### Band gap and ionisation energy for a set of films that contain antimony

For 13 films that contain antimony, band gap and ionisation energy were computed with VASP at the r2SCAN level and are collected below. Prior to these calculations, the geometries were relaxed using PBEsol.

<table>
<tr><th>crystal</th><th>crystal structure</th><th>film</th><th>band gap (eV)</th><th>ionisation energy (eV)</th></tr>
<tr><td>Al3SbAsP(010)</td><td>Cm</td><td>6.1 Å</td><td>0.396</td><td>5.51</td></tr>
<tr><td>B2SbAs(11-20)</td><td>R3m</td><td>3.5 Å</td><td>1.293</td><td>5.33</td></tr>
<tr><td>AlSb(11-20)</td><td>wurtzite</td><td>6.5 Å</td><td>0.691</td><td>5.24</td></tr>
<tr><td>Al2SbAs(11-20)</td><td>R3m</td><td>10.5 Å</td><td>0.722</td><td>5.21</td></tr>
<tr><td>GaAlSb2(11-20)</td><td>P3m1</td><td>8.7 Å</td><td>1.174</td><td>5.12</td></tr>
<tr><td>Ga2In2SbAs3(11-20)</td><td>R3m</td><td>6.4 Å</td><td>0.479</td><td>5.07</td></tr>
<tr><td>Ga2SbAs(11-20)</td><td>R3m</td><td>6.3 Å</td><td>0.162</td><td>4.93</td></tr>
<tr><td>In3SbAsP(010)</td><td>Imm2</td><td>6.5 Å</td><td>0.345</td><td>4.86</td></tr>
<tr><td>AlGaInSb3(100)</td><td>Imm2</td><td>11.1 Å</td><td>0.699</td><td>4.78</td></tr>
<tr><td>InSb(10-10)</td><td>wurtzite</td><td>15.9 Å</td><td>0.726</td><td>4.71</td></tr>
<tr><td>Ga2In2SbAsN2(11-20)</td><td>–</td><td>7 Å, Sb at the surface</td><td>0.232</td><td>4.54</td></tr>
<tr><td>In5Bi2Sb3(110)</td><td>–</td><td>12 Å, Bi at the surface</td><td>0.756</td><td>4.33</td></tr>
<tr><td>BiSbTe4(010)</td><td>C2/m</td><td>4.6 Å</td><td>0.542</td><td>4.09</td></tr>
</table>

No clear relation between band gap and ionisation energy is apparent in this table. The largest band gap in the table belongs to B2SbAs(11-20) (1.293 eV), the smallest to Ga2SbAs(11-20) (0.162 eV).